### Values of maximum gap near the Fermi level and maximum atomic spin moment in point defects in crystals that contain oxygen

The table lists the maximum gap near the Fermi level and maximum atomic spin moment of 12 point defects in crystals that contain oxygen. All values come from calculations with B3LYP in VASP 6.6.1. The crystal structures come from an earlier relaxation with a different method, r2SCAN.

| crystal | crystal structure | defect | max. gap near the Fermi level (eV) | max. spin moment of an atom (μB) |
|---|---|---|---|---|
| MnCO3 | R-3c | Mn vacancy, cell of 39 atoms | 2.507 | 4.6 |
| AlFeBi2O6 | R3 | Ti-doped, cell of 40 atoms | 2.096 | 4.1 |
| MgCr2O4 | spinel | 25% Mn | 2.408 | 3.7 |
| TiVO3 | R3c | Mg-doped, cell of 40 atoms | 1.308 | 2.3 |
| Ba6Ni5O15 | R32 | Pd-doped, cell of 26 atoms | 2.631 | 1.7 |
| Y2Zr2O7 | Fd-3m | Zr vacancy, cell of 43 atoms | 2.111 | 0.6 |
| ZrHfO4 | Pc | La-doped, cell of 24 atoms | 3.884 | 0.6 |
| Al2O3 | C2/m | Ge-doped, cell of 30 atoms | 3.288 | 0.4 |
| NbInO4 | P2/c | Sn-doped, cell of 24 atoms | 4.113 | 0.3 |
| SiO2 | C2/c | Al-doped, cell of 24 atoms | 6.592 | 0.2 |
| AlGaO3 | R32 | 25% Zn | 4.720 | 0.1 |
| K2TaNbO6 | Fm-3m | K vacancy, cell of 39 atoms | 3.055 | 0.1 |

At 6.592 eV, the maximum gap near the Fermi level of Al-doped SiO2 is the largest in the table. The smallest maximum gap near the Fermi level belongs to Mg-doped TiVO3, with 1.308 eV. The table shows a tendency for the maximum atomic spin moment to be smaller when the maximum gap near the Fermi level is larger. Against the trend, the maximum atomic spin moment of the Mn vacancy in MnCO3 is larger than that of Mg-doped TiVO3, 4.6 μB against 2.3 μB, although its maximum gap near the Fermi level is larger, 2.507 eV against 1.308 eV.